### A computational survey of volume per atom and bulk modulus in crystals of three elements

The volume per atom and bulk modulus of 10 crystals of three elements were determined by PBE calculations in the unnamed plane-wave code and are presented below.

```
crystal           volume per atom (Å³)  bulk modulus (GPa)
Zr8CN7 (C2/m)                   12.246              245.80
Si2GeN4 (P2_1/m)                11.296              213.05
YSc2N3 (C2/m)                   12.587              181.22
Co3NiSi8 (Pm-3m)                12.915              173.89
HfSO (P2_13)                    15.546              137.78
ZrVSi2 (Pmmm)                   15.583              132.07
SrCa2F6 (I4/mmm)                14.867               72.58
GaInS3 (R3c)                    20.796               69.26
Ga2InAs3 (I-4m2)                25.620               55.88
GaInAs2 (P3m1)                  26.667               52.71
```

Among the crystals considered, GaInAs2 has the largest volume per atom (26.667 Å³), while Si2GeN4 has the smallest (11.296 Å³). A higher bulk modulus is, for the most part, accompanied by a smaller volume per atom. This tendency is not without exceptions. Although Zr8CN7 has the higher bulk modulus (245.80 GPa against 213.05 GPa for Si2GeN4), its volume per atom of 12.246 Å³ is larger than that of Si2GeN4, 11.296 Å³.